**Computed transverse speed of sound and density of crystals of four elements**

The table below lists the transverse speed of sound and density of 18 crystals of four elements, all calculated with PET-MAD-S 1.6 in UPET 0.3.1. It should be kept in mind that calculations of this kind do not establish that every crystal here can be made. Some are known only on paper.

```
crystal,structure,transverse speed of sound (km/s),density (g/cm³)
Y2Sc5GaN8,P4/mmm,5.20,5.036
TiWCN,P3m1,4.35,10.396
ZrHfTi2N4,I-4m2,4.17,8.092
AlGaB2As4,P-42m,3.72,4.808
HfW2MoSi5,Cm,3.06,9.916
AlGa3Sb2P2,Amm2,2.82,4.606
Ga4InAs4N,R3m,2.75,5.536
MgSnCS,R3m,2.58,3.782
Al2GaIn2Sb5,R3m,2.15,5.067
AlGaIn2Sb4,I-42m,2.10,5.271
Ga4In4Sb7As,Pm,2.10,5.547
AlGaCuSe4,I-4,1.98,4.781
ZnCu2PbS4,Ama2,1.95,5.352
GaInTeS2,Cc,1.91,4.336
Zn3HgTe2Se2,Cm,1.84,6.176
Sn2Pb2Te3Se,C2/m,1.73,7.111
InTlAg2S4,I-4,1.45,5.474
Cs4Hg2TeS3,Pm,0.88,4.780
```

The density ranged from 3.782 g/cm³ for MgSnCS to 10.396 g/cm³ for TiWCN, so these two crystals had the lowest and the highest density in the set. The values did not reveal any clear link between the transverse speed of sound and the density.